Using GPAW 26.7.0 with PBEsol, the minimum direct gap and surface energy relative to the bulk and H2 were calculated for 7 films with (100) faces, and the results are collected below.

| crystal | crystal structure | film | minimum direct gap (eV) | surface energy against bulk and H2 (J/m²) |
|---|---|---|---|---|
| GeSiC2(100) | P-4m2 | 11.0 Å, H-capped | 1.9 | -0.2 |
| SiGe2(100) | C2/m | 5.9 Å, H-capped | 1.4 | 0.3 |
| SiGe4Sn(100) | Imm2 | 6.1 Å, H-capped | 1.1 | 0.3 |
| Si2Ge3Sn(100) | Pmn2_1 | 4.0 Å, H-capped | 2.0 | 0.3 |
| Ge(100) | P4_32_12 | 14.8 Å, H-capped | 0.9 | 0.5 |
| SiGe5(100) | I-4m2 | 8.0 Å, H-capped | 1.1 | 0.3 |
| SiGe3(100) | C2/m | 6.5 Å, H-capped | 1.0 | 0.3 |

Of all entries, the minimum direct gap is largest for Si2Ge3Sn(100), at 2.0 eV, and smallest for Ge(100), at 0.9 eV. In general, the surface energy relative to the bulk and H2 is lower where the minimum direct gap is larger, although the trend is not strict. Si2Ge3Sn(100) and GeSiC2(100) run against this tendency. The minimum direct gap of Si2Ge3Sn(100) is larger (2.0 eV against 1.9 eV), yet its surface energy relative to the bulk and H2 is higher (0.3 J/m² against -0.2 J/m²).